**Volume per atom, minimum direct gap and formation energy of crystals that contain thallium**

The table lists volume per atom, minimum direct gap and formation energy for 12 crystals that contain thallium. All values were calculated with r2SCAN+rVV10 in VASP 6.6.1.

```
crystal       structure  volume per atom (Å³)  minimum direct gap (eV)  formation energy (eV/atom)
Tl3AsSeS2            Cm                 27.39                     1.15                      -0.409
TlCu7O4            P2/m                 14.23                     0.71                      -0.514
NbTl3P2Cl2         Fmm2                 29.14                     1.34                      -0.515
NaTlSe2            R-3m                 24.94                     0.59                      -0.661
TlI         zinc blende                 59.44                     2.99                      -0.703
NaTlS2             R-3m                 21.82                     1.21                      -0.746
TlI            P6_3/mmc                 52.66                     3.12                      -0.799
TlI           rock salt                 42.29                     2.28                      -0.906
TlI           CsCl type                 36.93                     2.36                      -0.914
TlI                Cmcm                 38.51                     2.42                      -0.923
TlCl               Cmcm                 29.40                     2.68                      -1.190
NaTlO2             R-3m                 13.23                     1.15                      -1.305
```

There is a tendency here. Crystals with a larger minimum direct gap mostly show a larger volume per atom too. Take TlCl and TlI (rock salt). TlCl has the larger minimum direct gap, 2.68 eV against 2.28 eV. But its volume per atom is smaller, 29.40 Å³ against 42.29 Å³.